## Band gap and ionisation energy of films with (010) faces

For each of 9 films with (010) faces, the workflow calculated the band gap and ionisation energy with HSE06, using VASP. The results are collected in the following table. The structures used here were relaxed beforehand with PBEsol, a separate method from the one used for the properties.

| crystal | crystal structure | film | band gap (eV) | ionisation energy (eV) |
|---|---|---|---|---|
| CsSO2F(010) | Pnma | 12.6 Å | 5.86 | 7.488 |
| HfTiO4(010) | P2_1/m | 3.8 Å | 5.82 | 8.694 |
| Sc2TiSiO7(010) | Cm | 4.3 Å | 4.85 | 6.355 |
| ZnGeN2(010) | Pna2_1 | 9.6 Å | 2.90 | 6.827 |
| YSc2AlN4(010) | Cm | 6.3 Å | 2.47 | 4.225 |
| HfSnS3(010) | Pnma | 5.5 Å | 2.39 | 6.276 |
| Sn2TeS(010) | Cm | 8.5 Å | 1.12 | 4.750 |
| GeSnTe2(010) | Cm | 6.4 Å | 0.59 | 4.684 |
| Al2GaSb3(010) | Imm2 | 6.5 Å | 0.27 | 5.062 |

Of the crystals in the table, HfTiO4(010) has the highest ionisation energy, at 8.694 eV, and YSc2AlN4(010) the lowest ionisation energy, at 4.225 eV. Comparing the columns shows that a higher ionisation energy mostly accompanies a larger band gap, even if the pattern has exceptions. Not every pair fits the tendency. The band gap of YSc2AlN4(010) (2.47 eV) is larger than that of Al2GaSb3(010) (0.27 eV), but the ionisation energy of YSc2AlN4(010), 4.225 eV, is lower than the 5.062 eV found for Al2GaSb3(010). A mean ionisation energy of 7.512 eV is found for the 3 crystals that contain oxygen, and one of 5.304 eV for the remaining crystals.